# Maximum atomic spin moment and work function of films that contain gold, calculated values

This brief covers 15 films that contain gold. Their maximum atomic spin moment and work function, as listed in the table, were calculated with PBE in VASP 6.6.1.

| crystal | crystal structure | film | max. spin moment of an atom (μB) | work function (eV) |
|---|---|---|---|---|
| CoAuSe4(010) | P2_1/c | 12.0 Å | 0.88 | 5.06 |
| FeAu4(311) | – | 12 Å, Fe at the surface | 3.13 | 4.35 |
| Ni2AgAu2(001) | – | 7 Å, Ni at the surface | 0.46 | 4.62 |
| ScMnAu4(010) | C2/m | 7.2 Å | 4.08 | 4.02 |
| FeAgAu2(101) | – | 10 Å, Fe at the surface | 3.17 | 4.77 |
| MnAlAu2(110) | Heusler | 4.5 Å | 4.14 | 4.52 |
| Ni2Cu3Au(001) | – | 13 Å, Ni at the surface | 0.59 | 5.03 |
| Ni2Au5Pd3(11-20) | – | 7 Å, Ni at the surface | 0.85 | 4.95 |
| CoAu4(311) | – | 12 Å, Co at the surface | 2.01 | 5.08 |
| TiZn2Ni2Au(110) | P4mm | 8.4 Å | 0.15 | 4.51 |
| CrAuS2(11-20) | R-3m | 3.6 Å | 2.86 | 5.18 |
| TiAu3(100) | I4/mmm | 8.5 Å | 0.37 | 4.70 |
| Ti2Cu5Au3(110) | – | 10 Å, Ti at the surface | 0.30 | 3.97 |
| CuAuPtRu(110) | Pmm2 | 6.7 Å | 0.80 | 5.20 |
| Ni2Au(100) | C2/m | 13.1 Å | 0.69 | 5.12 |

Within this set, the work function shows no consistent dependence on the maximum atomic spin moment. A mean maximum atomic spin moment of 0.27 μB is found for the 3 entries that contain titanium, as against 1.97 μB for the others.